**Table of formation energy and minimum direct gap for crystals of four elements**

We ran PBEsol calculations in SIESTA on 16 crystals of four elements, and the table shows the resulting formation energy and minimum direct gap. The mean atomic mass in the table was not calculated but simply worked out from each formula.

```
crystal,formation energy (eV/atom),minimum direct gap (eV),mean atomic mass (u)
CaZnCdO3 (P3m1),-1.8175,0.637,44.3
GePb2Te2S (P3m1),-0.3301,0.499,129.0
LaSc2AlO6 (P-3m1),-3.2264,3.089,35.2
ZrTiPb2O6 (R3m),-2.5613,2.619,64.9
ScInAu2S4 (P222_1),-0.6412,1.209,85.2
Rb2ScTlCl6 (Fm-3m),-2.0429,3.226,63.3
Cd2SiSnO6 (R3),-1.7804,1.638,46.8
BaCaHf2O6 (P4/mmm),-3.5248,3.826,63.0
LiInSnO4 (Pmc2_1),-1.6554,0.246,43.5
Rb2TlSbCl6 (Fm-3m),-1.4934,1.138,71.0
Zn3HgSe2S2 (P3m1),-0.6148,0.903,77.3
LaAl2BiO6 (Imm2),-2.8266,2.858,49.8
MgAl4HgO8 (F-43m),-2.6645,2.598,32.9
Zn3CdSe2S2 (R3m),-0.6614,1.360,66.3
BaSn2PbO6 (Pmm2),-1.8430,1.188,67.8
CdSnTeS (P3m1),-0.2730,0.968,97.7
```

The formation energy and the minimum direct gap broadly move in opposite directions here, with a higher formation energy typically paired with a smaller minimum direct gap. One exception to this is ScInAu2S4, which has a higher formation energy than CaZnCdO3 (-0.6412 eV/atom against -1.8175 eV/atom), yet its minimum direct gap of 1.209 eV is larger than the 0.637 eV of CaZnCdO3. The minimum direct gap ranges from 0.246 eV for LiInSnO4 up to 3.826 eV for BaCaHf2O6.